We used VASP with HSE06 to calculate the mean nearest-neighbour distances of 10 crystals that contain selenium, and the table summarizes what came out. The mean atomic mass needs no calculation, as it follows from the formula alone.

| crystal | structure | mean atomic mass (u) | mean nearest-neighbour distance (Å) |
|---|---|---|---|
| AlAgTeSe | I2_12_12_1 | 85.36 | 2.543 |
| Cd5HgSe2S4 | P3m1 | 87.40 | 2.573 |
| MgAg2SnSe4 | I-42m | 84.33 | 2.584 |
| BeSe | NiAs type | 43.99 | 2.443 |
| Ga4Te2SeS3 | Cm | 70.92 | 2.369 |
| PbSe | zinc blende | 143.09 | 2.968 |
| Ge4Te3Se | Cm | 94.04 | 2.709 |
| CuBSeS | P-4 | 46.35 | 2.079 |
| CdHg5Se6 | P31m | 132.43 | 2.664 |
| HgPbSe2 | P-4m2 | 141.43 | 2.767 |

The mean atomic mass tends to follow the mean nearest-neighbour distance, being higher for most crystals whose mean nearest-neighbour distance is larger. MgAg2SnSe4 and AlAgTeSe run against this tendency. Although the mean nearest-neighbour distance of MgAg2SnSe4 is larger, 2.584 Å as against 2.543 Å, its mean atomic mass (84.33 u) is lower than that of AlAgTeSe (85.36 u). Of all the crystals listed, PbSe has the largest mean nearest-neighbour distance (2.968 Å) and CuBSeS the smallest (2.079 Å). Some of these crystals exist only on paper, and calculations like these do not show which of them can be made.